Here you will find calculated values of the lattice parameter c, formation energy, volume per atom and band gap for 6 crystals of space group C2/c that contain selenium. The calculations were done with PBEsol in Quantum ESPRESSO.

| crystal | c (Å) | formation energy (eV/atom) | volume per atom (Å³) | band gap (eV) |
|---|---|---|---|---|
| BaSe2 | 9.24 | -1.40 | 32.023 | 0.536 |
| La2SeO6 | 8.43 | -2.45 | 14.108 | 3.283 |
| SrSe2C2N2 | 8.10 | -0.30 | 20.011 | 3.182 |
| Zr3HfSe8 | 6.57 | -1.21 | 23.111 | 0.494 |
| LaNbSe4 | 6.42 | -1.16 | 25.703 | 0.000 |
| AlInSe2 | 6.18 | -0.64 | 24.942 | 0.000 |

Looking at the lattice parameter c and the band gap side by side, the two tend to rise together. BaSe2 and La2SeO6 go against this tendency. The lattice parameter c of BaSe2 (9.24 Å) is larger than that of La2SeO6 (8.43 Å), yet its band gap (0.536 eV) is smaller than the band gap of La2SeO6 (3.283 eV). The lattice parameter c ranges from 6.18 Å for AlInSe2 to 9.24 Å for BaSe2.

Band gaps calculated with PBEsol are usually smaller than measured ones.